Using GPAW 26.7.0 and PBEsol+D3(BJ), I worked out the mean nearest-neighbour distance, lattice parameter c and minimum direct gap of 6 crystals of space group P-4m2 that contain selenium. The results are gathered in the table. The mean atomic mass in the table follows from the formula alone, not from any calculation.

| crystal | mean nearest-neighbour distance (Å) | c (Å) | minimum direct gap (eV) | mean atomic mass (u) |
|---|---|---|---|---|
| Mg2TeSe | 2.61 | 6.079 | 2.0 | 63.8 |
| Zn2SeS | 2.33 | 5.436 | 1.7 | 60.4 |
| Mg2SeS | 2.46 | 5.721 | 2.8 | 39.9 |
| Zn2TeSe | 2.48 | 5.765 | 1.0 | 84.3 |
| Cd2TeSe | 2.66 | 6.183 | 0.5 | 107.8 |
| Cd2SeS | 2.53 | 5.885 | 0.7 | 84.0 |

Here the mean nearest-neighbour distance and the lattice parameter c put the crystals in one and the same sequence. Cd2TeSe has the largest lattice parameter c here (6.183 Å), while Zn2SeS sits at the other end with 5.436 Å.